In this round I calculated density and mean nearest-neighbour distance for 11 crystals of space group R3m using CP2K 2026.2 with PBE, and I list the values here. Mean atomic masses follow from the formulas alone. They are not output of the calculations. PBE usually gives volumes slightly larger than measured, and so densities slightly too low.

```
crystal     mean atomic mass (u)  density (g/cm³)  mean nearest-neighbour distance (Å)
Hf3N2                     112.70           13.438                                2.247
ZnHgSe2                   105.98            6.484                                2.548
AlGaBi2                   128.67            6.378                                2.790
InBSb2                     92.29            5.654                                2.463
ZnPbS2                     84.17            5.106                                2.497
GaAlAs2                    61.64            4.291                                2.490
GaInP2                     61.62            4.290                                2.439
AlBAs2                     46.91            4.153                                2.202
Si5Ge2                     40.81            3.179                                2.387
Al4AsP2N                   32.35            2.856                                2.223
K2Ba3Sr2Ca                 88.19            2.422                                4.200
```

Of the crystals in the table, Hf3N2 has the highest density (13.438 g/cm³) and K2Ba3Sr2Ca the lowest density (2.422 g/cm³). Broadly, a crystal with a higher mean atomic mass also has a higher density in these results. The trend fails for K2Ba3Sr2Ca and GaInP2. K2Ba3Sr2Ca leads in mean atomic mass, 88.19 u to 61.62 u, and yet its density of 2.422 g/cm³ is lower than the 4.290 g/cm³ of GaInP2. K2Ba3Sr2Ca is less dense than GaInP2 even though its atoms are heavier. The reason is that they take up more room: the volume per atom is 60.452 Å³ against 23.850 Å³. Since density is the mean atomic mass divided by the volume per atom, this accounts for the difference.